# Calculated minimum optical phonon frequency and bulk modulus for crystals that contain niobium

We have now calculated the minimum optical phonon frequency and bulk modulus for 8 crystals that contain niobium, using SevenNet-l3i5 in SevenNet 0.13.0, and the results are collected in the table.

```
crystal     structure  min. optical phonon at Γ (cm⁻¹)  bulk modulus (GPa)
NbV3O8           Cmmm                              −73              205.65
TaNb3Se8         P2/m                               50               74.01
Ba2SrNb3O9     P4/mmm                               54              167.56
Hf2TiNbO8          Cm                               64              174.08
Ba3ZrNb2O9     P4/mmm                               65              153.83
Sr3NbAlO7        I4mm                               72              108.36
Ta2NbSi6         C222                              108              180.50
NbVMoSi6           P2                              112              185.94
```

Of the crystals in the table, NbV3O8 has the highest bulk modulus, at 205.65 GPa, and TaNb3Se8 the lowest, at 74.01 GPa. Knowing the bulk modulus of a crystal in this table tells us little about its minimum optical phonon frequency.

In the table above, a negative frequency stands for an imaginary one. Any imaginary frequency means the structure is not stable in this form.